Listed below are the band gaps of 13 crystals that contain sulfur, as obtained from calculations at the HSE06@PBE level with GPAW. The crystal structures used in these calculations had previously been relaxed with PBE+D3(BJ). The column for mean atomic mass is derived from the chemical formulae rather than from the calculations.

| crystal | band gap (eV) | mean atomic mass (u) |
|---|---|---|
| AlPS4 (P222) | 3.663 | 31.0 |
| WSeS (C2/m) | 1.279 | 98.3 |
| In8Te3Se3S2 (Pm) | 0.830 | 100.1 |
| ZrPtS4 (P2/c) | 1.583 | 69.1 |
| Bi2Sb6Te6SeS5 (Pm) | 0.862 | 107.7 |
| WMoTe2S2 (P3m1) | 0.787 | 99.9 |
| ZnGa2S4 (I-4) | 3.462 | 47.6 |
| Zr3SeS5 (P3m1) | 1.249 | 57.0 |
| WMo3S8 (P-6m2) | 1.251 | 60.7 |
| ZrS2 (I4_1/amd) | 1.185 | 51.8 |
| BiSbS3 (P2_1/m) | 0.943 | 85.4 |
| W3MoSe4S4 (P3m1) | 1.117 | 91.0 |
| Sb4Te3S3 (Cm) | 0.542 | 96.6 |

For most pairs of crystals in the table, the one with the larger band gap has the lower mean atomic mass. One departure from the trend concerns WSeS and ZrS2. With 1.279 eV against 1.185 eV, WSeS has the larger band gap, but its mean atomic mass (98.3 u) is higher than that of ZrS2 (51.8 u). Taking separately the 4 crystals that contain tellurium, one finds a mean band gap of 0.755 eV for them and of 1.748 eV for the rest.